## Crystals of space group F222: volume per atom, lattice parameter b and formation energy

Calculated volume per atom, lattice parameter b and formation energy of 16 crystals of space group F222 are given below. Method: PET-OMAD-S. Program: UPET. The column of mean atomic mass follows directly from each formula.

| crystal | volume per atom (Å³) | b (Å) | mean atomic mass (u) | formation energy (eV/atom) |
|---|---|---|---|---|
| ScTaPb4 | 23.83 | 9.71 | 175.78 | 0.141 |
| ScNbSn4 | 21.32 | 9.40 | 102.12 | -0.339 |
| ScNbGa4 | 16.87 | 8.12 | 69.46 | -0.307 |
| ScTaGa2As2 | 16.60 | 8.73 | 85.87 | -0.464 |
| ScTaGe4 | 16.55 | 8.67 | 86.07 | -0.415 |
| ZrTiSi2Ge2 | 15.86 | 8.56 | 56.75 | -0.580 |
| HfTiSi2Ge2 | 15.67 | 8.53 | 71.30 | -0.548 |
| TiTaGe4 | 15.65 | 8.56 | 86.56 | -0.424 |
| ZrTaSi4 | 15.18 | 8.40 | 64.09 | -0.610 |
| ZrTiSi4 | 15.08 | 8.39 | 41.91 | -0.628 |
| ScNbSi4 | 15.08 | 8.37 | 41.70 | -0.564 |
| TiNbSi2Ge2 | 14.91 | 8.44 | 57.03 | -0.563 |
| TiVGe4 | 14.86 | 8.41 | 64.89 | -0.385 |
| TiSiGe | 14.63 | 8.36 | 49.53 | -0.579 |
| TiTaSi4 | 14.08 | 8.25 | 56.86 | -0.633 |
| TiMoSi4 | 13.49 | 8.14 | 42.69 | -0.615 |

As a tendency, lattice parameter b is larger in crystals whose mean atomic mass is higher. Against the tendency: mean atomic mass 69.46 u for ScNbGa4 and 56.75 u for ZrTiSi2Ge2, lattice parameter b 8.12 Å and 8.56 Å. The lattice parameter b of ScNbGa4 is thus smaller despite its higher mean atomic mass.

Of the crystals listed, 6 contain scandium. Their mean lattice parameter b is 8.83 Å, against 8.40 Å for the others. The lattice parameter b of ScTaPb4, 9.71 Å, is the largest in the table. That of ScNbGa4, 8.12 Å, is the smallest.